Point defects in crystals that contain oxygen, with calculated change in volume per atom and distance to the site's neighbours

This entry recorded the change in volume per atom and distance to the site's neighbours of 8 point defects in crystals that contain oxygen. All values were calculated at the PBEsol+D3(BJ) level with SIESTA.

| crystal | crystal structure | defect | change in volume (%) | mean distance to neighbours (Å) |
|---|---|---|---|---|
| ZnCdO2 | Pmm2 | 25% In, +1% biaxial strain in the (100) plane | 0.78 | 2.143 |
| MgZn4O5 | Cm | Al-doped, cell of 30 atoms | −0.13 | 1.804 |
| Ag2O3 | Fdd2 | 25% In | 1.69 | 2.196 |
| Sr6SiGeO2 | Imm2 | 25% N | 1.32 | 2.478 |
| MgZnSn2O6 | R3 | Al-doped, cell of 40 atoms | −0.22 | 1.936 |
| MgZnO2 | P-4m2 | Al-doped, cell of 32 atoms | 0.02 | 1.806 |
| Li2O | R-3m | Cd-doped, +1.6% biaxial strain in the (111) plane, cell of 24 atoms | 7.79 | 2.231 |
| Zn3CdO4 | P3m1 | 6.25% N | −0.28 | 1.937 |

Crystals with a larger change in volume per atom tended to have a larger distance to the site's neighbours as well. The tendency did not hold for Al-doped MgZn4O5 and Zn3CdO4 with 6.25% N. With a larger change in volume per atom (−0.13 % against −0.28 %), Al-doped MgZn4O5 nevertheless had the smaller distance to the site's neighbours of the two (1.804 Å against 1.937 Å). Of the crystals listed, Cd-doped Li2O had the largest change in volume per atom, 7.79 %, and Zn3CdO4 with 6.25% N had the smallest change in volume per atom, −0.28 %. Averaged over the 5 crystals that contain zinc, the change in volume per atom was 0.03 %, and over the rest 3.60 %.